**Results for films with (001) faces: mean nearest-neighbour distance and density of states near the Fermi level**

The following table holds the mean nearest-neighbour distance and density of states near the Fermi level of 10 films with (001) faces. All values come from calculations with PBE in SIESTA 5.4.2.

| crystal | crystal structure | film | mean nearest-neighbour distance (Å) | DOS within 0.2 eV of the Fermi level (states/eV per atom) |
|---|---|---|---|---|
| Ni2PdSi3(001) | – | 8 Å, Pd at the surface | 2.3108 | 0.39 |
| W2Mo(001) | I4/mmm | 9.5 Å | 2.6700 | 1.01 |
| MgZn(001) | C2/m | 9.2 Å | 2.7479 | 0.42 |
| TaW2(001) | Fmmm | 13.5 Å | 2.7390 | 0.62 |
| Sr2AuC(001) | Cmcm | 5.0 Å | 2.7785 | 1.60 |
| Sr3La3Se2I10(001) | – | 9 Å, Se at the surface | 3.1760 | 0.32 |
| VNi2(001) | Immm | 18.8 Å | 2.5101 | 1.09 |
| VPt2(001) | Immm | 16.9 Å | 2.6989 | 1.05 |
| TiN(001) | rock salt | 10.6 Å | 2.0854 | 0.44 |
| Mn2Fe5Ni7(001) | – | 9 Å, Mn at the surface | 2.4603 | 1.00 |

Comparing the density of states near the Fermi level with the mean nearest-neighbour distance, we see no consistent pattern. Sr2AuC(001) has the highest density of states near the Fermi level in the table (1.60 states/eV per atom), and Sr3La3Se2I10(001) has the lowest density of states near the Fermi level (0.32 states/eV per atom).